Summary of mean nearest-neighbour distance and transverse speed of sound in crystals of two elements

For 13 crystals of two elements, mean nearest-neighbour distance and transverse speed of sound were calculated with PBE in CP2K 2026.2 and are tabulated below.

```
crystal	structure	mean nearest-neighbour distance (Å)	transverse speed of sound (km/s)
InI	CsCl type	3.687	1.07
NbMo	CsCl type	2.803	2.96
InAs	zinc blende	2.686	2.18
WP	I4_1md	2.465	3.15
CuCl	zinc blende	2.365	1.60
WP2	P-6m2	2.276	3.17
HfO2	fluorite	2.190	3.34
NiO	rock salt	2.120	3.23
ScH2	fluorite	2.062	4.89
AlN	P6_3/mmc	1.913	6.02
GeO2	Pbcn	1.910	4.48
YB6	Pm-3m	1.828	4.60
WN2	P-6m2	1.651	4.37
```

Crystals whose mean nearest-neighbour distance is larger tend to have a lower transverse speed of sound. This does not hold for ScH2 and WN2. Although ScH2 has the larger mean nearest-neighbour distance (2.062 Å against 1.651 Å), its transverse speed of sound of 4.89 km/s is higher than the 4.37 km/s of WN2.